**Band gap and volume per atom in a set of crystals that contain oxygen**

For 11 crystals that contain oxygen, the band gap and volume per atom were calculated with MS2, using VASP, and the results are collected in the following table.

```
crystal,band gap (eV),volume per atom (Å³)
ZrTi3O8 (P-42m),2.8,10.1
ZrHf2TiO8 (P-42m),3.7,10.7
ZrO2 (fluorite),3.7,11.0
Ba2HfGeO6 (P4/mmm),1.8,13.3
Ba2TiSnO6 (Fm-3m),3.2,13.4
SnPbO3 (P4mm),1.7,13.6
CdO (wurtzite),0.0,16.5
SiO2 (P6_3/mmc),5.8,16.9
GeO2 (P6_222),3.2,16.9
SnSiO4 (P6_3mc),3.3,22.3
Sr3PbO (Pm-3m),0.0,27.8
```

In this table, the band gap and the volume per atom show no clear relation. Sr3PbO shows the largest volume per atom in the table (27.8 Å³), while the smallest belongs to ZrTi3O8 (10.1 Å³).